**The effective electron mass and band gap of crystals that contain selenium**

What follows is a table of 14 crystals that contain selenium together with their effective electron mass and band gap. The values are not measured but calculated, using PBE+D3(BJ) as implemented in VASP. The mean atomic mass in the table is not a result of the calculations but follows directly from the chemical formula.

| crystal | structure | mean atomic mass (u) | electron mass (mₑ) | band gap (eV) |
|---|---|---|---|---|
| GaIn5Se5S | Cm | 89.23 | 0.09 | 0.46 |
| MgIn2Se4 | R-3m | 81.40 | 0.10 | 0.41 |
| GaIn3Se2S2 | Pm | 79.53 | 0.12 | 0.54 |
| GaInSeS | P6_3mc | 73.89 | 0.12 | 0.59 |
| Ga4Se3S | Pm | 68.48 | 0.13 | 0.95 |
| Bi4Sb4TeSe6S5 | Pm | 104.23 | 0.25 | 0.34 |
| In4SeS3 | P1 | 79.30 | 0.26 | 0.77 |
| Sn5Se9S | P3m1 | 89.09 | 0.27 | 0.40 |
| SbAsSeSI2 | P2_1 | 93.59 | 0.30 | 1.30 |
| Sb4Se3SI4 | Pm | 105.30 | 0.32 | 1.30 |
| WSeS | P6_3mc | 98.29 | 0.47 | 0.82 |
| SrLi4Se2F2 | P4/mmm | 34.59 | 0.53 | 1.58 |
| Mo2TeSe2S | P2_1/m | 84.92 | 0.61 | 0.77 |
| La2SeS2 | P-3m1 | 84.18 | 0.78 | 1.75 |

The largest band gap in the table belongs to La2SeS2 and the smallest to Bi4Sb4TeSe6S5, the two values being 1.75 eV and 0.34 eV. The effective electron mass and the band gap tend to go together: where the effective electron mass is larger, the band gap is mostly larger as well. The tendency does not hold everywhere. Compared with GaInSeS, Sn5Se9S has the larger effective electron mass (0.27 mₑ against 0.12 mₑ) but a band gap that is smaller, 0.40 eV against 0.59 eV. Among the 5 crystals that contain indium, the band gap is 0.55 eV on average, while the remaining crystals give a mean of 1.02 eV.

As is usual for PBE+D3(BJ), the band gaps obtained here are likely to be smaller than measured ones.